Band gaps for a set of crystals of space group P-3m1

Below are the band gaps of 6 crystals of space group P-3m1. The values are results of PBE+D4 calculations carried out with CP2K. Before the calculations, the structures were relaxed using PBEsol. The mean atomic mass given in the table is obtained from the formula, not from the calculations.

| crystal | mean atomic mass (u) | band gap (eV) |
|---|---|---|
| NaLi2F3 | 16 | 7.50 |
| BaCa2S3 | 52 | 1.95 |
| AlGaCu2O4 | 36 | 1.31 |
| SrMg2As2 | 57 | 1.30 |
| CaMg2As2 | 48 | 1.20 |
| BaMg2As2 | 67 | 1.07 |

There is a tendency for the mean atomic mass to be lower in crystals whose band gap is larger. One exception is BaCa2S3. Its band gap is larger than that of AlGaCu2O4 (1.95 eV against 1.31 eV), but its mean atomic mass, 52 u, is higher than that of AlGaCu2O4, 36 u. Of all crystals in the table, NaLi2F3 has the largest band gap, at 7.50 eV. BaMg2As2 has the smallest, at 1.07 eV.